Each of the 11 crystals that contain oxygen in the table was calculated with PET-MAD-S 1.6 in UPET 0.3.1, and the rows give the resulting shear modulus and elastic constant C44.

<table>
<tr><th>crystal</th><th>shear modulus (GPa)</th><th>C44 (GPa)</th></tr>
<tr><td>BiO2 (fluorite)</td><td>71.9</td><td>54</td></tr>
<tr><td>TcO3 (ReO3 type)</td><td>127.3</td><td>76</td></tr>
<tr><td>Ba2InSbO6 (P4/mmm)</td><td>80.9</td><td>70</td></tr>
<tr><td>BaCdW2O8 (I-4)</td><td>8.6</td><td>0</td></tr>
<tr><td>Ba2ZrSnO6 (P4/mmm)</td><td>101.3</td><td>94</td></tr>
<tr><td>ZrSiO4 (F-43m)</td><td>17.9</td><td>24</td></tr>
<tr><td>GeSnO3 (cubic perovskite)</td><td>79.0</td><td>62</td></tr>
<tr><td>ZrO2 (fluorite)</td><td>132.8</td><td>87</td></tr>
<tr><td>Zn4SeO7 (F-43m)</td><td>31.0</td><td>56</td></tr>
<tr><td>MgO (wurtzite)</td><td>44.1</td><td>63</td></tr>
<tr><td>AlGaIn2O6 (R3)</td><td>90.5</td><td>82</td></tr>
</table>

Crystals with a higher elastic constant C44 tend to have a higher shear modulus as well. The elastic constant C44 of Ba2ZrSnO6 is higher than that of TcO3, 94 GPa compared with 76 GPa, and still its shear modulus is lower: 101.3 GPa for Ba2ZrSnO6, 127.3 GPa for TcO3. The highest elastic constant C44 in this set belongs to Ba2ZrSnO6 (94 GPa) and the lowest to BaCdW2O8 (0 GPa).

Not all of the crystals here are known to be makeable. Some exist only on paper, and the calculations do not settle the question.